The table below gives the volume per atom and elastic constant C33 for 14 crystals of space group P-6m2. All numbers come from PET-OMAD-S calculations run in UPET.

```
crystal	volume per atom (Å³)	C33 (GPa)
SiSn	26.885	119.34
Ba2Ag2CS	23.050	68.37
LuMg6Sc	22.908	90.80
Mg6GaSb	21.404	65.29
Zn3InAs2P	20.398	104.17
ScTi6W	17.005	197.29
ScTi6V	16.823	191.87
GaIr2As	16.088	399.89
Re6WMo	14.854	455.01
Ru6WMo	13.812	571.07
HfRuWC	13.563	466.90
NiRu2Mo	13.215	479.12
Sc2CuSnN4	13.093	155.47
ZrNb2MoN4	10.557	487.55
```

In most cases, a larger volume per atom goes with a lower elastic constant C33. The trend does not hold for Re6WMo and Sc2CuSnN4. Re6WMo has a volume per atom of 14.854 Å³, while Sc2CuSnN4 has 13.093 Å³. However, Re6WMo has an elastic constant C33 of 455.01 GPa, which is higher than the 155.47 GPa of Sc2CuSnN4. I split the table into two groups. The 4 crystals that contain molybdenum have a mean volume per atom of 13.110 Å³. For the rest, the mean is 19.122 Å³.